9 crystals that contain platinum listed. Their volume per atom, formation energy and density of states near the Fermi level were calculated with LDA, run in Quantum ESPRESSO.

| crystal | structure | volume per atom (Å³) | formation energy (eV/atom) | DOS within 0.2 eV of the Fermi level (states/eV per atom) |
|---|---|---|---|---|
| Al3Pt | Pm-3n | 14.713 | −0.54 | 0.32 |
| Hf3Pt | P6_3/mmc | 18.582 | −0.42 | 0.99 |
| VPt2 | Immm | 13.857 | −0.58 | 0.66 |
| Al3Pt5 | Cmmm | 14.101 | −0.93 | 0.30 |
| AlPt | P2_13 | 14.110 | −1.07 | 0.16 |
| Sc4ZnPt | C2/m | 19.192 | −0.52 | 1.45 |
| Ni2PdPtSi2 | P3m1 | 12.741 | −0.53 | 0.39 |
| PtWMo2 | P4/mmm | 14.936 | −0.10 | 0.80 |
| MgPt | P2_13 | 15.367 | −0.70 | 0.37 |

Sorting by density of states near the Fermi level roughly sorts by formation energy too. A higher density of states near the Fermi level mostly goes with a higher formation energy. One case that does not fit: Sc4ZnPt against PtWMo2. The density of states near the Fermi level of Sc4ZnPt is higher (1.45 states/eV per atom against 0.80 states/eV per atom). Its formation energy is lower (−0.52 eV/atom against −0.10 eV/atom). The formation energy of PtWMo2 is the highest here, −0.10 eV/atom. That of AlPt is the lowest, −1.07 eV/atom.